## Calculated volume per atom and density of crystals that contain aluminium

In the table below are the volume per atom and density of 8 crystals that contain aluminium. These values were not taken from elsewhere but calculated by us with PBE in the unnamed code. No calculation stands behind the mean atomic mass, which we obtained from the formula of each crystal.

```
crystal               volume per atom (Å³)  density (g/cm³)  mean atomic mass (u)
AlIn3 (I4/mmm)                       25.01             6.17                 92.86
AlGa2Sb3 (R-3m)                      26.21             5.61                 88.62
Ta2Al3 (P6/mmm)                      24.89             5.91                 88.57
RbAl2 (I4/mcm)                       34.84             2.21                 46.48
Al7Cu (Fm-3m)                        15.76             3.33                 31.55
Al2C (P6/mmm)                        14.43             2.53                 21.99
AlN (NiAs type)                       8.62             3.95                 20.49
AlBN2 (chalcopyrite)                  8.09             3.38                 16.45
```

As the mean atomic mass becomes higher, the volume per atom generally becomes larger as well, though a few crystals may depart from this pattern. Against this trend, AlIn3 combines a higher mean atomic mass than RbAl2 (92.86 u versus 46.48 u) with a volume per atom that is smaller (25.01 Å³ versus 34.84 Å³). The largest volume per atom in the table belongs to RbAl2 (34.84 Å³), and the smallest to AlBN2 (8.09 Å³).